Each row gives one of 9 crystals with the zinc-blende structure. The columns hold the effective hole mass and density, as calculated with TPSS in VASP 6.6.1.

```json
[
  {"crystal": "BN", "hole mass (mₑ)": 0.5, "density (g/cm³)": 3.5},
  {"crystal": "ZnS", "hole mass (mₑ)": 0.4, "density (g/cm³)": 4.0},
  {"crystal": "AlP", "hole mass (mₑ)": 0.4, "density (g/cm³)": 2.3},
  {"crystal": "GaN", "hole mass (mₑ)": 0.3, "density (g/cm³)": 6.0},
  {"crystal": "CdS", "hole mass (mₑ)": 0.3, "density (g/cm³)": 4.6},
  {"crystal": "ZnSe", "hole mass (mₑ)": 0.2, "density (g/cm³)": 5.2},
  {"crystal": "BAs", "hole mass (mₑ)": 0.2, "density (g/cm³)": 5.1},
  {"crystal": "CdSe", "hole mass (mₑ)": 0.2, "density (g/cm³)": 5.3},
  {"crystal": "GaAs", "hole mass (mₑ)": 0.1, "density (g/cm³)": 5.2}
]
```

The highest density here is 6.0 g/cm³, for GaN. The lowest is 2.3 g/cm³, for AlP. In this table, the density tends to be lower where the effective hole mass is larger. GaN and ZnSe do not fit the tendency. The effective hole mass is 0.3 mₑ for GaN and 0.2 mₑ for ZnSe. The density is 6.0 g/cm³ for GaN and 5.2 g/cm³ for ZnSe, so the density of GaN is higher.